Listed are 19 crystals that contain lithium and their density and volume per atom. The calculations used PBE and were carried out in the unnamed code. The mean atomic mass is not a calculated result. It follows from the chemical formula.

```json
[
  {"crystal": "Li3H8", "structure": "R-3m", "mean atomic mass (u)": 2.6, "density (g/cm³)": 0.620, "volume per atom (Å³)": 7.0},
  {"crystal": "Li2H", "structure": "P-3m1", "mean atomic mass (u)": 5.0, "density (g/cm³)": 0.711, "volume per atom (Å³)": 11.6},
  {"crystal": "Li3Si2N3", "structure": "Cmc2_1", "mean atomic mass (u)": 14.9, "density (g/cm³)": 2.101, "volume per atom (Å³)": 11.8},
  {"crystal": "Li4SiN", "structure": "P4/mmm", "mean atomic mass (u)": 11.6, "density (g/cm³)": 1.438, "volume per atom (Å³)": 13.4},
  {"crystal": "Li2TiO2", "structure": "P4/mmm", "mean atomic mass (u)": 18.7, "density (g/cm³)": 2.272, "volume per atom (Å³)": 13.7},
  {"crystal": "LiOs2", "structure": "P6/mmm", "mean atomic mass (u)": 129.1, "density (g/cm³)": 14.939, "volume per atom (Å³)": 14.4},
  {"crystal": "LiBe4", "structure": "P-6m2", "mean atomic mass (u)": 8.6, "density (g/cm³)": 0.991, "volume per atom (Å³)": 14.4},
  {"crystal": "LiSnF3", "structure": "R3m", "mean atomic mass (u)": 36.5, "density (g/cm³)": 4.141, "volume per atom (Å³)": 14.6},
  {"crystal": "Li3Be4P", "structure": "P6/mmm", "mean atomic mass (u)": 11.0, "density (g/cm³)": 1.235, "volume per atom (Å³)": 14.8},
  {"crystal": "Li3F", "structure": "P-62m", "mean atomic mass (u)": 10.0, "density (g/cm³)": 1.078, "volume per atom (Å³)": 15.3},
  {"crystal": "Li2P", "structure": "P-6m2", "mean atomic mass (u)": 15.0, "density (g/cm³)": 1.343, "volume per atom (Å³)": 18.5},
  {"crystal": "Li2Sn", "structure": "P6/mmm", "mean atomic mass (u)": 44.2, "density (g/cm³)": 3.887, "volume per atom (Å³)": 18.9},
  {"crystal": "Li7Sb", "structure": "R-3m", "mean atomic mass (u)": 21.3, "density (g/cm³)": 1.872, "volume per atom (Å³)": 18.9},
  {"crystal": "Li3Hf3Pb", "structure": "P6mm", "mean atomic mass (u)": 109.1, "density (g/cm³)": 9.297, "volume per atom (Å³)": 19.5},
  {"crystal": "LiGe2As3", "structure": "P-3m1", "mean atomic mass (u)": 62.8, "density (g/cm³)": 5.219, "volume per atom (Å³)": 20.0},
  {"crystal": "BaLiMnF", "structure": "P4/nmm", "mean atomic mass (u)": 54.6, "density (g/cm³)": 4.511, "volume per atom (Å³)": 20.1},
  {"crystal": "Li3SiS2", "structure": "R-3m", "mean atomic mass (u)": 18.8, "density (g/cm³)": 1.329, "volume per atom (Å³)": 23.5},
  {"crystal": "LiBi3", "structure": "P4/mmm", "mean atomic mass (u)": 158.5, "density (g/cm³)": 8.175, "volume per atom (Å³)": 32.2},
  {"crystal": "CsLiSi2", "structure": "I4mm", "mean atomic mass (u)": 49.0, "density (g/cm³)": 2.090, "volume per atom (Å³)": 38.9}
]
```

As a rule here, the density is higher in crystals whose mean atomic mass is higher. Li3SiS2 and Li3Si2N3 go against this. Although Li3SiS2 has the higher mean atomic mass of the two (18.8 u and 14.9 u), its density of 1.329 g/cm³ is lower than the 2.101 g/cm³ of Li3Si2N3.

The volume per atom explains the difference. For Li3SiS2 it is 23.5 Å³, for Li3Si2N3 it is 11.8 Å³. That is enough to make Li3SiS2 the less dense crystal, even with its heavier atoms. LiOs2 has the highest density in the table, 14.939 g/cm³. The lowest density belongs to Li3H8, at 0.620 g/cm³. PBE typically overestimates volumes slightly. As a result, the densities are slightly lower than measured.